Calculated formation energy and volume per atom of crystals of three elements

For 10 crystals of three elements, the formation energy and volume per atom come from calculations with SCAN in VASP. The table collects them. The calculations do not give the mean atomic mass. It is derived from the formula of each crystal.

| crystal | formation energy (eV/atom) | mean atomic mass (u) | volume per atom (Å³) |
|---|---|---|---|
| V4CN3 (Pm-3m) | -0.9873 | 32 | 8.7 |
| CoNi3Si8 (R-3m) | -0.3962 | 38 | 12.7 |
| SiSn2C5 (R3m) | 1.1366 | 41 | 12.5 |
| Si6GeSn (P-42m) | 0.0983 | 45 | 22.0 |
| Ga2PN (P3m1) | -0.2497 | 46 | 15.6 |
| BaPbO3 (cubic perovskite) | -1.9161 | 79 | 16.1 |
| KGaIn2 (F-43m) | -0.0418 | 85 | 25.9 |
| HfTiGe2 (R-3m) | -0.5978 | 93 | 18.1 |
| Hg2TeS (P3m1) | -0.1226 | 140 | 29.9 |
| CsPbI3 (cubic perovskite) | -1.2484 | 144 | 50.6 |

The volume per atom and the mean atomic mass tend to rise together. A larger volume per atom usually comes with a higher mean atomic mass. Si6GeSn and BaPbO3 break the tendency. With 22.0 Å³, Si6GeSn has a larger volume per atom than BaPbO3, which has 16.1 Å³. Yet the mean atomic mass of Si6GeSn, 45 u, is lower than that of BaPbO3, 79 u. The largest volume per atom belongs to CsPbI3, at 50.6 Å³. The smallest belongs to V4CN3, at 8.7 Å³.